# Sheets that contain sulfur: layer spacing and band gap

This page collects calculated layer spacing and band gap for 8 sheets that contain sulfur. The calculations were carried out in SIESTA 5.4.2 at the optB88-vdW level.

| crystal | form | layer spacing (Å) | band gap (eV) |
|---|---|---|---|
| GaS | turned 180°, S over a hollow | 7.73 | 1.8 |
| Pt2SnS6 | 2 layers | 5.65 | 1.4 |
| NbS2Cl2 | 2 layers | 6.20 | 1.4 |
| WS2 | 2 layers | 6.22 | 1.3 |
| ZrHfS4 | 2 layers | 5.85 | 1.0 |
| TaS2 | parallel, S over S | 6.58 | 0.0 |
| NiSBr | 2 layers | 7.67 | 0.0 |
| MoTeS | turned 180°, S over a hollow | 6.75 | 0.0 |

The layer spacing cannot be told from the band gap here, since no clear relation between the two is found.